Volume per atom and density for a set of crystals that contain titanium: calculated values

Calculations with PET-MAD-S 1.6 in UPET 0.3.1 were carried out for 13 crystals that contain titanium. The table gives the resulting volume per atom and density. Unlike the other columns, the mean atomic mass is derived from the formula alone and was not calculated.

| crystal | structure | mean atomic mass (u) | volume per atom (Å³) | density (g/cm³) |
|---|---|---|---|---|
| TiPbSO2 | P4/mmm | 63.83 | 15.281 | 6.936 |
| TiTaNbC3 | I4mm | 59.63 | 10.880 | 9.101 |
| TiSiO4 | I-4m2 | 23.32 | 9.976 | 3.882 |
| Ti2NbRu4W | Pmmm | 97.09 | 14.941 | 10.791 |
| ZrTi2Pb3O9 | Pm | 63.50 | 13.464 | 7.832 |
| TiSi4C5 | Imm2 | 22.03 | 10.863 | 3.367 |
| BaTiTe3 | P6_3/mmc | 113.60 | 31.984 | 5.898 |
| TiW2 | Fmmm | 138.52 | 16.083 | 14.302 |
| HfTiSi2O8 | Pm | 34.21 | 9.575 | 5.933 |
| ZrTi3O8 | Amm2 | 30.23 | 11.110 | 4.519 |
| Hf3TiO8 | P2/m | 59.28 | 11.991 | 8.209 |
| TiCd | P4/nmm | 80.14 | 18.852 | 7.059 |
| Ti2CN | P-3m1 | 30.44 | 9.842 | 5.135 |

Of the crystals in the table, TiW2 has the highest density at 14.302 g/cm³, and TiSi4C5 the lowest at 3.367 g/cm³. As a rule, the crystals whose mean atomic mass is higher are also those whose density is higher. The tendency is not without exceptions. One departure from the trend concerns BaTiTe3 and TiTaNbC3. With a mean atomic mass of 113.60 u, BaTiTe3 lies above TiTaNbC3 at 59.63 u, but its density, 5.898 g/cm³, is lower than that of TiTaNbC3, 9.101 g/cm³. The lower density of BaTiTe3 compared with TiTaNbC3, despite its heavier atoms, follows from its volume per atom of 31.984 Å³, which exceeds the 10.880 Å³ of TiTaNbC3. The 3 crystals that contain silicon have a mean density of 4.394 g/cm³, compared with 7.978 g/cm³ for the remaining ones.